Calculated with PBE in GPAW, the density of states near the Fermi level, formation energy and elastic constant C44 of 6 crystals that contain carbon are set out below. The column of mean atomic mass follows directly from each formula rather than from the calculations.

```
crystal,structure,DOS within 0.2 eV of the Fermi level (states/eV per atom),mean atomic mass (u),formation energy (eV/atom),C44 (GPa)
ZrTiC2,P4/mmm,0.2,40.78,-0.8263,157.8
Ge4SnC,P3m1,0.2,70.21,0.5193,35.5
Ti3TaC4,Pm-3m,0.2,46.57,-0.8811,183.1
Sn5C3,P-43m,0.2,78.70,0.9429,42.2
Ta3MoC4,Pm-3m,0.4,85.86,-0.4644,171.4
Co3PbC,Pm-3m,0.7,79.20,0.2474,66.1
```

The highest elastic constant C44 in the table belongs to Ti3TaC4, at 183.1 GPa, and the lowest to Ge4SnC, at 35.5 GPa. On the whole, a higher formation energy goes with a lower elastic constant C44. One departure from the tendency involves Sn5C3 and Ge4SnC. Although Sn5C3 has the higher formation energy of the two, at 0.9429 eV/atom against 0.5193 eV/atom, its elastic constant C44 of 42.2 GPa is higher than the 35.5 GPa of Ge4SnC.